**Crystals of space group P3m1: longitudinal speed of sound and Young's modulus**

This section looks at 18 crystals of space group P3m1. For each of them, the longitudinal speed of sound and Young's modulus were calculated with PBEsol, using the unnamed plane-wave code.

```
crystal      longitudinal speed of sound (km/s)  Young's modulus (GPa)
Al2InBiAs2                                  3.7                   49.8
In3Sb2P                                     3.8                   57.6
Al2In4Sb5P                                  3.9                   59.4
Zn2Cd2SeS3                                  4.4                   60.7
Zn2TeSe                                     4.0                   65.8
TiMoGe                                      5.0                   70.8
In3AsPN                                     4.3                   70.8
Pb3TeSeS                                    3.3                   74.4
AlIn5As3N3                                  4.6                   83.8
Al2Ga4Sb3P3                                 5.0                   90.3
Rb2KNb3O9                                   5.5                   98.6
AlCuAg2                                     4.5                  102.7
Si3Ge                                       7.2                  144.1
Al2Ga4P3N3                                  6.8                  158.3
Zr2Ta2CN                                    5.2                  176.7
TiTaMoP3                                    6.6                  285.0
AlWMoC                                      6.2                  307.7
MnFeNi                                      7.2                  374.3
```

The highest Young's modulus is found for MnFeNi and the lowest for Al2InBiAs2, with values of 374.3 GPa and 49.8 GPa. There is a general tendency for the longitudinal speed of sound and the Young's modulus to rise together, so a higher longitudinal speed of sound usually comes with a higher Young's modulus. An exception is Zn2Cd2SeS3: its longitudinal speed of sound is higher than that of Pb3TeSeS (4.4 km/s against 3.3 km/s), yet its Young's modulus is lower (60.7 GPa against 74.4 GPa). The mean Young's modulus is 221.2 GPa for the 3 crystals that contain molybdenum and 111.2 GPa for the others.